For 15 films with (010) faces, the surface energy and density of states near the Fermi level were calculated with PBEsol in the unnamed plane-wave code and are given in the table.

| crystal | crystal structure | film | surface energy (J/m²) | DOS within 0.2 eV of the Fermi level (states/eV per atom) |
|---|---|---|---|---|
| Cu2SnTe3(010) | Imm2 | 6.4 Å | 0.4 | 0.15 |
| Sr2LiGe3(010) | Pnnm | 11.7 Å | 0.4 | 0.20 |
| Zr4CrN5(010) | Immm | 6.8 Å | 1.5 | 0.34 |
| Pt2TeSe2S(010) | Cm | 5.7 Å | 0.9 | 0.42 |
| TiIrO4(010) | Cmmm | 12.9 Å | 1.0 | 0.48 |
| NiSb2(010) | Pnnm | 9.4 Å | 0.9 | 0.53 |
| TiNbO4(010) | Cmmm | 10.1 Å | 0.6 | 0.56 |
| YWO4(010) | Cmmm | 6.9 Å | 0.6 | 0.67 |
| TiSi(010) | Cmmm | 12.3 Å | 1.4 | 0.69 |
| Ta2WCN2(010) | Amm2 | 4.4 Å | 3.6 | 0.89 |
| NiCu2Pt(010) | Cm | 4.0 Å | 2.2 | 0.93 |
| TiNi2Pt2Mo(010) | Cm | 5.5 Å | 2.5 | 0.95 |
| W3Mo(010) | Cmmm | 4.5 Å | 3.3 | 0.99 |
| Fe5Ni(010) | Cmmm | 7.8 Å | 2.7 | 1.09 |
| TiCoMo(010) | Ima2 | 11.7 Å | 2.9 | 1.19 |

A tendency is seen for the surface energy to be higher in crystals whose density of states near the Fermi level is higher. YWO4(010) does not follow this tendency. Compared with Zr4CrN5(010), it has the higher density of states near the Fermi level (0.67 states/eV per atom against 0.34 states/eV per atom), but the lower surface energy (0.6 J/m² against 1.5 J/m²). Crystals that contain molybdenum, 3 in number, have a mean surface energy of 2.9 J/m². For the others the mean is 1.4 J/m².